# Crystals of space group P-6m2 and their elastic constant C13 and minimum optical phonon frequency

Table entries give the elastic constant C13 and minimum optical phonon frequency for 12 crystals of space group P-6m2. These values come from PBE calculations carried out in SIESTA.

| crystal | C13 (GPa) | min. optical phonon at Γ (cm⁻¹) |
|---|---|---|
| Li6SeC | 5 | -66 |
| Tl3Br2Cl | 14 | 21 |
| TaNbN2 | 142 | 178 |
| CaZnO2 | 68 | -56 |
| YGaN2 | 73 | -273 |
| Y2MgTe4 | 23 | 31 |
| Ni2CuSn | 97 | 132 |
| TiMoSi2 | 142 | 172 |
| Ti4TeSe3 | 85 | 94 |
| CdCu2Sn | 57 | 85 |
| LaPtSb | 44 | -52 |
| Li6TeC | 1 | -150 |

Where the minimum optical phonon frequency is higher, the elastic constant C13 is mostly higher too. The tendency does not hold for Tl3Br2Cl and YGaN2: Tl3Br2Cl has the higher minimum optical phonon frequency, 21 cm⁻¹ against -273 cm⁻¹, but a lower elastic constant C13, 14 GPa against 73 GPa.

A negative value in this table denotes an imaginary phonon frequency. An imaginary frequency indicates that the structure is not stable in this form.